Summary of band gaps for crystals of four elements

For 16 crystals of four elements, the band gaps were calculated with PBE+U, using SIESTA, and are summarised in the table. The crystal structures had been relaxed beforehand with PBEsol. The mean atomic mass is not a result of the calculations but follows from the formula.

| crystal | mean atomic mass (u) | band gap (eV) |
|---|---|---|
| Cs2LiVO4 (Cmc2_1) | 48.46 | 4.249 |
| Fe2SnPbO6 (R3) | 53.36 | 1.217 |
| ZrCuWO6 (P4_2nm) | 48.29 | 1.271 |
| Mg4ZrSnO8 (F-43m) | 31.08 | 2.691 |
| CuAuRe2O8 (I-4) | 63.41 | 1.180 |
| BaZrAl2O6 (R32) | 37.85 | 3.053 |
| ScIn2Cu3O6 (C2/m) | 46.77 | 1.257 |
| BaSrTi2O6 (P4/mmm) | 41.67 | 2.200 |
| KLaCrO3 (Imm2) | 46.33 | 1.286 |
| LiPb2BiO6 (R3) | 72.63 | 0.801 |
| LiHf2BiO6 (R3) | 66.89 | 3.081 |
| Ba2LaTaO6 (R-3) | 69.05 | 3.656 |
| La2TiZnO6 (Fm-3m) | 48.71 | 2.583 |
| LiInSn2O6 (R3) | 45.52 | 1.929 |
| LiTi2BiO6 (R3) | 40.76 | 2.819 |
| Al3GaCu4O8 (P-3m1) | 33.30 | 1.748 |

For Cs2LiVO4, a band gap of 4.249 eV is obtained, the largest in the table. The smallest, 0.801 eV, is obtained for LiPb2BiO6. Within this set, the mean atomic mass cannot be inferred from the band gap, as no clear relation between them is seen.

Although the band gap is almost equal for BaZrAl2O6 and LiHf2BiO6 (3.053 eV against 3.081 eV), the mean atomic mass differs clearly, at 37.85 u and 66.89 u. Averaged over the 4 crystals that contain copper, the band gap is 1.364 eV. For the remaining crystals the average is 2.464 eV.